Computed lattice parameter c and Fermi velocity for a set of crystals of space group Pmm2

Here the calculated lattice parameter c and Fermi velocity are shown for 14 crystals of space group Pmm2. The values come from r2SCAN calculations carried out in the unnamed plane-wave code.

\begin{tabular}{lrr}
\hline
crystal & c (Å) & mean Fermi velocity (×10⁵ m/s) \\
\hline
TaWSiC & 6.55 & 4.2 \\
Ru2AsS & 5.98 & 3.7 \\
VGeSnC & 5.91 & 3.7 \\
YZrHf2 & 5.76 & 3.0 \\
ZnCuAgPt & 5.42 & 9.2 \\
SiGe2C & 5.28 & 9.5 \\
Nb2CN & 5.19 & 3.8 \\
NbWC2 & 5.17 & 3.7 \\
TaWC2 & 5.15 & 3.7 \\
Ta2SiGe & 5.00 & 7.3 \\
NbPt2Mo & 4.99 & 5.5 \\
TaPt2Mo & 4.98 & 5.5 \\
VWC2 & 4.96 & 2.9 \\
Nb2CuIr & 4.85 & 3.4 \\
\hline
\end{tabular}

Looking at the Fermi velocity column, SiGe2C comes out on top with 9.5 ×10⁵ m/s and VWC2 at the bottom with 2.9 ×10⁵ m/s. In this table, the lattice parameter c and the Fermi velocity show no clear relation to each other.